Films that contain arsenic: ionisation energy and electron affinity

Calculations with LDA in GPAW 26.7.0 give the ionisation energy and electron affinity of the 10 films that contain arsenic shown in the table. All structures had been relaxed with PBEsol before these calculations were made.

\begin{tabular}{lrrrr}
\hline
crystal & crystal structure & film & ionisation energy (eV) & electron affinity (eV) \\
\hline
Nb2AsP(010) & Imm2 & 3.4 Å & 5.12 & 5.06 \\
In3Sb2As(100) & I-4m2 & 6.8 Å & 4.81 & 4.70 \\
Al2InAs2P(100) & I-4m2 & 8.1 Å & 5.36 & 4.44 \\
TiRhAs(110) & – & 8 Å, As at the surface & 4.49 & 4.36 \\
Ti2Rh2AsP(110) & – & 8 Å, P at the surface & 4.30 & 4.21 \\
Ga5Sb3As2(100) & – & 8 Å, As at the surface & 4.89 & 4.20 \\
Al2Ga2In2Sb3As3(10-10) & – & 7 Å, Sb at the surface & 4.12 & 3.96 \\
Al2GaAs3(11-20) & P3m1 & 4.0 Å & 5.55 & 3.79 \\
AlGaAsN(11-20) & P3m1 & 3.6 Å & 5.69 & 3.50 \\
Na2Mg2SbAs(110) & Pmma & 4.5 Å & 3.93 & 2.96 \\
\hline
\end{tabular}

Plotting the ionisation energy against the electron affinity for these entries gives no recognizable trend.